**Maximum zone-centre phonon frequency without LO shift and transverse speed of sound of crystals that contain aluminium**

The table lists the maximum zone-centre phonon frequency without LO shift and transverse speed of sound of 12 crystals that contain aluminium, calculated with MACE-MPA-0 in MACE.

\begin{tabular}{lrr}
\hline
crystal & max. phonon at Γ, no LO shift (cm⁻¹) & transverse speed of sound (km/s) \\
\hline
AlInSe3 (R-3c) & 258.71 & 1.494 \\
La2Al4Ag3Au3 (Amm2) & 318.65 & 2.157 \\
AlFe6Ge2 (P-62m) & 355.32 & 2.164 \\
Al2CoPt (Imm2) & 331.95 & 2.396 \\
NbAl2Ni (Heusler) & 310.69 & 2.501 \\
AlInO3 (Cm) & 690.50 & 2.750 \\
NbAl5Pt2 (I4/mmm) & 322.03 & 2.816 \\
TaNbAl2O8 (I-4m2) & 908.44 & 3.370 \\
LuSc2AlO6 (P-6m2) & 762.54 & 3.508 \\
MgAl4HgO8 (F-43m) & 806.36 & 3.701 \\
CaLaAl2O6 (Fm-3m) & 733.36 & 3.845 \\
Al3P2N (P3m1) & 639.42 & 3.940 \\
\hline
\end{tabular}

TaNbAl2O8 has the highest maximum zone-centre phonon frequency without LO shift in the table, 908.44 cm⁻¹, and AlInSe3 has the lowest maximum zone-centre phonon frequency without LO shift, 258.71 cm⁻¹. There is a tendency for the transverse speed of sound to be higher when the maximum zone-centre phonon frequency without LO shift is higher.

TaNbAl2O8 and Al3P2N run counter to this tendency. The maximum zone-centre phonon frequency without LO shift of TaNbAl2O8 (908.44 cm⁻¹) exceeds that of Al3P2N (639.42 cm⁻¹), whereas the transverse speed of sound of TaNbAl2O8 (3.370 km/s) is lower than that of Al3P2N (3.940 km/s). For the 5 entries that contain oxygen, the mean maximum zone-centre phonon frequency without LO shift comes to 780.24 cm⁻¹. The other entries average 362.40 cm⁻¹.